# Computed values of electron affinity and band gap for films with (110) faces

Every value in the table below is a calculated one: GPAW was used with LDA to obtain the electron affinity and band gap of 6 films with (110) faces.

```
crystal,crystal structure,film,electron affinity (eV),band gap (eV)
GaCuSe2(110),I-42d,3.9 Å,3.92,1.846
LiCl(110),rock salt,16.1 Å,1.73,5.045
AgInTe2(110),I-42d,4.5 Å,4.08,1.515
PbTe(110),rock salt,9.0 Å,4.18,0.706
SrF2(110),fluorite,6.0 Å,1.11,5.464
CdTe(110),zinc blende,13.6 Å,4.24,1.147
```

Of all the crystals in the table, SrF2(110) has the largest band gap, at 5.464 eV, and PbTe(110) the smallest band gap, at 0.706 eV. If you sort the table by band gap, you will find that a larger band gap generally means a smaller electron affinity. CdTe(110) and PbTe(110) are an example that does not fit. Although the band gap of CdTe(110) is larger (1.147 eV, versus 0.706 eV for PbTe(110)), its electron affinity is larger (4.24 eV, versus 4.18 eV). If we separate out the 3 crystals that contain tellurium, their band gap averages 1.123 eV, against 4.118 eV for the others.